The table below lists the density of states near the Fermi level and mean nearest-neighbour distance of 8 films that contain iridium, calculated with r2SCAN in VASP 6.6.1.

```json
[
  {"crystal": "Ba2IrO4(001)", "crystal structure": "I4/mmm", "film": "6.6 Å", "DOS within 0.2 eV of the Fermi level (states/eV per atom)": 0.52, "mean nearest-neighbour distance (Å)": 2.2471},
  {"crystal": "NiIrSiGe(110)", "crystal structure": "Pmm2", "film": "6.8 Å", "DOS within 0.2 eV of the Fermi level (states/eV per atom)": 0.39, "mean nearest-neighbour distance (Å)": 2.3744},
  {"crystal": "GaNiIrBi(100)", "crystal structure": "Pmn2_1", "film": "3.9 Å", "DOS within 0.2 eV of the Fermi level (states/eV per atom)": 0.54, "mean nearest-neighbour distance (Å)": 2.4181},
  {"crystal": "PdIrGe(100)", "crystal structure": "P4/nmm", "film": "3.8 Å", "DOS within 0.2 eV of the Fermi level (states/eV per atom)": 0.92, "mean nearest-neighbour distance (Å)": 2.4894},
  {"crystal": "CuIr(11-20)", "crystal structure": "R-3m", "film": "5.3 Å", "DOS within 0.2 eV of the Fermi level (states/eV per atom)": 1.10, "mean nearest-neighbour distance (Å)": 2.4968},
  {"crystal": "IrRu(11-20)", "crystal structure": "R-3m", "film": "8.1 Å", "DOS within 0.2 eV of the Fermi level (states/eV per atom)": 1.34, "mean nearest-neighbour distance (Å)": 2.5791},
  {"crystal": "Zr2Ir(101)", "crystal structure": "I4/mcm", "film": "4.3 Å", "DOS within 0.2 eV of the Fermi level (states/eV per atom)": 1.16, "mean nearest-neighbour distance (Å)": 2.5929},
  {"crystal": "IrMo(001)", "crystal structure": "Pmma", "film": "14.4 Å", "DOS within 0.2 eV of the Fermi level (states/eV per atom)": 0.82, "mean nearest-neighbour distance (Å)": 2.7024}
]
```

At 2.7024 Å, IrMo(001) has the largest mean nearest-neighbour distance in the table, and Ba2IrO4(001), at 2.2471 Å, has the smallest. Across the table, the density of states near the Fermi level is usually higher where the mean nearest-neighbour distance is larger. Against this tendency, the density of states near the Fermi level of IrMo(001) is lower than that of CuIr(11-20), 0.82 states/eV per atom as opposed to 1.10 states/eV per atom, even though IrMo(001) has the larger mean nearest-neighbour distance of the two (2.7024 Å as opposed to 2.4968 Å).